The table below lists the maximum atomic spin moment and gap between filled and empty levels I have calculated so far for 6 point defects in crystals that contain aluminium, using r2SCAN+D3(BJ)-ATM in the unnamed code. The starting point was a set of structures relaxed earlier with PBEsol.

```
crystal      crystal structure                                      defect  max. spin moment of an atom (μB)  gap between filled and empty levels (eV)
AlAsN2O                     Cc                  Hg-doped, cell of 30 atoms                               0.3                                     0.463
AlGa3SbAs2P                 Cm            P interstitial, cell of 33 atoms                               0.2                                     0.462
Al4GaAsP4                  R3m         Ga-on-As antisite, cell of 70 atoms                               0.2                                     0.347
TaNbAl2O8                   Cm                  Ge-doped, cell of 36 atoms                               0.2                                     0.191
AlGaS3                     R3c                Ga vacancy, cell of 39 atoms                               0.2                                     0.000
AlGa3O6                     Cm  Ga vacancy (site 1 of 3), cell of 29 atoms                               0.5                                     0.000
```

For the 3 entries that contain arsenic, I get a mean gap between filled and empty levels of 0.424 eV. The other crystals give a mean of 0.064 eV. I looked for a trend between gap between filled and empty levels and maximum atomic spin moment but found none that is clear in these data.